# Exercise: formation energy, elastic constant C44 and lattice parameter a of crystals with the antifluorite structure

We consider 7 crystals with the antifluorite structure. For each of them, formation energy, elastic constant C44 and lattice parameter a were calculated with PET-OMat-S, using UPET.

\begin{tabular}{lrrr}
\hline
crystal & formation energy (eV/atom) & C44 (GPa) & a (Å) \\
\hline
Mg2Si & -0.1483 & 44 & 6.37 \\
In2Ir & -0.1853 & 19 & 6.42 \\
Ga2Au & -0.2478 & 27 & 6.20 \\
Al2Pt & -0.8959 & 25 & 5.96 \\
Cu2C & 0.8861 & 56 & 4.97 \\
Al2Ni & -0.4418 & 38 & 5.68 \\
Ca2Sn & -0.6192 & 18 & 7.57 \\
\hline
\end{tabular}

The elastic constant C44 ranges from 18 GPa for Ca2Sn to 56 GPa for Cu2C. So Cu2C has the highest value, and Ca2Sn has the lowest. The elastic constant C44 and the lattice parameter a are roughly opposed here. A higher elastic constant C44 generally comes with a smaller lattice parameter a. An exception to the trend: Mg2Si has a higher elastic constant C44 than Al2Pt (44 GPa against 25 GPa), but a larger lattice parameter a (6.37 Å against 5.96 Å).